Calculated volume per atom and density for crystals of space group I4_1/amd

Using VASP 6.6.1 with r2SCAN, we computed the volume per atom and density of 17 crystals of space group I4_1/amd. The results are listed in the table. Unlike the other columns, the mean atomic mass did not come from the calculations, since it follows from the formula alone.

| crystal | volume per atom (Å³) | mean atomic mass (u) | density (g/cm³) |
|---|---|---|---|
| Rb | 92.7 | 85.5 | 1.5 |
| Te | 32.0 | 127.6 | 6.6 |
| Tl | 31.6 | 204.4 | 10.7 |
| Sn | 27.6 | 118.7 | 7.2 |
| Zr | 23.4 | 91.2 | 6.5 |
| Se | 22.6 | 79.0 | 5.8 |
| As | 19.9 | 74.9 | 6.2 |
| Au | 19.3 | 197.0 | 17.0 |
| Ag | 19.1 | 107.9 | 9.4 |
| Al | 18.7 | 27.0 | 2.4 |
| Ru | 15.2 | 101.1 | 11.0 |
| V | 13.8 | 50.9 | 6.1 |
| Cu | 12.6 | 63.5 | 8.4 |
| Cr | 12.1 | 52.0 | 7.1 |
| Ni | 11.6 | 58.7 | 8.4 |
| ZrSiO4 | 10.9 | 30.6 | 4.6 |
| B | 8.2 | 10.8 | 2.2 |

- Rb had the largest volume per atom of all the crystals, 92.7 Å³, whereas the volume per atom of B was the smallest, 8.2 Å³.
- Crystals with a higher mean atomic mass tended to have a larger volume per atom as well.
- Au and Rb went against this. With 197.0 u, Au had a higher mean atomic mass than Rb, which had 85.5 u. Even so, the volume per atom of Au, 19.3 Å³, was smaller than that of Rb, 92.7 Å³.